Below are calculated values of the volume per atom and density for 8 crystals that contain iron. The method throughout was MACE-MPA-0, run in MACE. The mean atomic mass is not a calculated result. It follows directly from the formula.

\begin{tabular}{lrrr}
\hline
crystal & volume per atom (Å³) & density (g/cm³) & mean atomic mass (u) \\
\hline
Li3NbFe3O8 (R-3m) & 10.83 & 4.184 & 27.28 \\
MnFe2Si (R-3m) & 10.85 & 7.448 & 48.68 \\
TiFeO3 (R3c) & 11.03 & 4.567 & 30.34 \\
MnFeNi (Fmm2) & 11.41 & 8.225 & 56.49 \\
Fe3W (Cu3Au type) & 11.62 & 12.553 & 87.84 \\
YFeCoB2 (I-4m2) & 12.13 & 6.167 & 45.06 \\
FeRh2Sb (I4/mmm) & 15.20 & 10.472 & 95.86 \\
FeAu7 (Im-3m) & 17.75 & 16.774 & 179.33 \\
\hline
\end{tabular}

Taken across the table, the crystals with the larger volume per atom mostly show the higher mean atomic mass too. It does not hold for YFeCoB2 against MnFeNi: volume per atom 12.13 Å³ against 11.41 Å³, but mean atomic mass 45.06 u against 56.49 u, so the mean atomic mass of YFeCoB2 is lower. Volume per atom runs from 10.83 Å³ for Li3NbFe3O8 up to 17.75 Å³ for FeAu7.